For 8 films with (001) faces that contain selenium, the mean nearest-neighbour distance and work function were calculated with PBE using CP2K, and the results are given below.

```
crystal        crystal structure                     film  mean nearest-neighbour distance (Å)  work function (eV)
PdSe2(001)                  Pa-3                    6.2 Å                                2.501               5.139
MnSe(001)                      –  10 Å, Mn at the surface                                2.587               4.183
ScMn2Se3(001)                  –   8 Å, Mn at the surface                                2.643               3.695
ScIn2Se3(001)                  –   8 Å, In at the surface                                2.770               4.344
LaSc2Se3(001)                  –   9 Å, Sc at the surface                                2.827               3.455
CdSe(001)              rock salt                    8.6 Å                                2.832               5.053
LaLu2Se3(001)                  –   9 Å, Lu at the surface                                2.874               3.041
LaSe(001)                      –   9 Å, La at the surface                                2.969               2.468
```

Most crystals with a larger work function show a smaller mean nearest-neighbour distance, although the pattern is not strict. Compare CdSe(001) and ScMn2Se3(001): the work function is 5.053 eV for CdSe(001) and 3.695 eV for ScMn2Se3(001), yet the mean nearest-neighbour distance of CdSe(001), 2.832 Å, is larger than that of ScMn2Se3(001), 2.643 Å.

Of all entries, PdSe2(001) has the largest work function, 5.139 eV, and LaSe(001) the smallest, 2.468 eV. A mean work function of 2.988 eV holds for the 3 crystals that contain lanthanum, and a mean of 4.483 eV for all others.